The table below lists the band gap, elastic constant C13 and elastic constant C12 of 8 crystals of space group P-31m that contain oxygen, all calculated with PBE in VASP.

| crystal | band gap (eV) | C13 (GPa) | C12 (GPa) |
|---|---|---|---|
| BaNb2O6 | 3.412 | 44 | 109.7 |
| CaAs2O6 | 3.288 | 50 | 109.6 |
| PbAs2O6 | 2.125 | 57 | 101.0 |
| PdAs2O6 | 0.000 | 79 | 153.1 |
| MnAs2O6 | 0.523 | 62 | 134.4 |
| CdAs2O6 | 1.905 | 63 | 127.5 |
| SrAs2O6 | 3.242 | 50 | 98.6 |
| PbSb2O6 | 1.941 | 52 | 100.8 |

There is a rough trend that the elastic constant C13 is lower where the band gap is larger. PbAs2O6 and PbSb2O6 do not follow this. The band gap of PbAs2O6 is larger (2.125 eV versus 1.941 eV), but its elastic constant C13 of 57 GPa is higher than the 52 GPa of PbSb2O6. Of all crystals in the table, BaNb2O6 has the largest band gap (3.412 eV) and PdAs2O6 the smallest band gap (0.000 eV).